Volume per atom and band gap of crystals that contain caesium

Calculated volume per atom and band gap are given for 15 crystals that contain caesium. The calculations were done with PBEsol in GPAW. The mean atomic mass was not calculated here. It is given by the chemical formula alone. The calculations leave open whether all of these crystals can be made. Some are known only on paper.

```
crystal,volume per atom (Å³),band gap (eV),mean atomic mass (u)
CsCo2As2 (I4/mmm),20.769,0.0,80
Cs2AgBiBr6 (I4/mmm),35.079,1.1,106
CsNaF2 (R-3m),18.839,5.6,48
CsK2Na (P4/mmm),69.081,0.0,59
Cs4NiPdBi4 (C2/m),38.653,0.2,153
CsZn4Sb2As (P4/mmm),25.407,0.0,89
CsRbZn2Br6 (P-6m2),30.141,3.2,83
Cs2NaCoF6 (Fm-3m),16.194,0.0,46
CsKH2 (R-3m),26.011,2.3,44
CsPb2Cl5 (I4/mcm),29.563,3.7,91
Cs2Te (antifluorite),56.582,1.9,131
CsSn (Cmcm),47.407,0.0,126
CsTlCl3 (cubic perovskite),32.370,0.0,89
Cs2AuBiI6 (P4/mmm),42.922,0.0,143
Cs3TeH (Pm-3m),38.778,2.1,105
```

The volume per atom and the band gap are not related in any clear way here.